The table lists the Fermi velocity and density of states near the Fermi level of 9 crystals of space group I4/mmm, calculated with PW91 in GPAW. The crystal structures were relaxed beforehand with PBEsol, a different method from the one used for these values. The mean atomic mass is not a result of the calculations. It follows from the chemical formula.

| crystal | mean Fermi velocity (×10⁵ m/s) | mean atomic mass (u) | DOS within 0.2 eV of the Fermi level (states/eV per atom) |
|---|---|---|---|
| Co2W | 1.83 | 100.57 | 1.424 |
| Ti2W | 2.74 | 93.19 | 1.708 |
| NbAl2 | 4.47 | 48.96 | 0.719 |
| Hf2Au | 4.94 | 184.65 | 0.360 |
| Ta2W | 5.33 | 181.91 | 0.926 |
| In2Se | 5.65 | 102.87 | 0.201 |
| NbSi2 | 6.77 | 49.69 | 0.312 |
| WMo2 | 7.17 | 125.25 | 0.565 |
| TaSi2 | 7.63 | 79.04 | 0.277 |

The table shows a tendency for the density of states near the Fermi level and the Fermi velocity to vary in opposite directions. WMo2 and In2Se are one exception. WMo2 has the higher density of states near the Fermi level of the two, 0.565 states/eV per atom compared with 0.201 states/eV per atom, while its Fermi velocity, 7.17 ×10⁵ m/s, is higher than that of In2Se, 5.65 ×10⁵ m/s. TaSi2 has the highest Fermi velocity in the table, 7.63 ×10⁵ m/s. The lowest value, 1.83 ×10⁵ m/s, belongs to Co2W.